Tabulated Fermi velocity, elastic constant C11 and elastic constant C44 of crystals with the Heusler structure

For 15 crystals with the Heusler structure, the Fermi velocity, elastic constant C11 and elastic constant C44 were calculated with LDA in SIESTA 5.4.2. The results are given in the following table.

```
crystal  mean Fermi velocity (×10⁵ m/s)  C11 (GPa)  C44 (GPa)
LiGa2Au                          10.697         88      41.85
Li2CdPb                          10.990         61      42.98
Li2CdSn                           9.906         62      51.57
NiAg2Sn                           6.480        113      54.32
Li2CdGe                           9.134         69      56.64
LiAlAu2                          13.280        157      73.83
LiGa2Pt                          11.000        137      74.33
LiIn2Rh                           9.151        138      76.33
ZrZnAg2                           5.963        163      77.29
LiGa2Ru                           7.283        158      98.60
LiAlCu2                          11.297        144     100.14
Ga2CoRu                           5.313        328     106.61
LiGa2Co                           5.803        161     110.94
Al2CoCu                           5.750        209     128.75
AlRu2W                            2.487        318     130.22
```

At 13.280 ×10⁵ m/s, the Fermi velocity of LiAlAu2 is the highest in this set. That of AlRu2W, at 2.487 ×10⁵ m/s, is the lowest. In general, crystals with a higher elastic constant C11 have a lower Fermi velocity, although the relation is not strict.

This does not hold for LiAlAu2 and Li2CdGe. The elastic constant C11 is 157 GPa for LiAlAu2 and 69 GPa for Li2CdGe, whereas the Fermi velocity is 13.280 ×10⁵ m/s for LiAlAu2 and 9.134 ×10⁵ m/s for Li2CdGe, so that the Fermi velocity of LiAlAu2 is higher. For LiAlAu2 and LiGa2Ru, the elastic constant C11 differs only slightly (157 GPa against 158 GPa), whereas the Fermi velocity differs markedly (13.280 ×10⁵ m/s against 7.283 ×10⁵ m/s).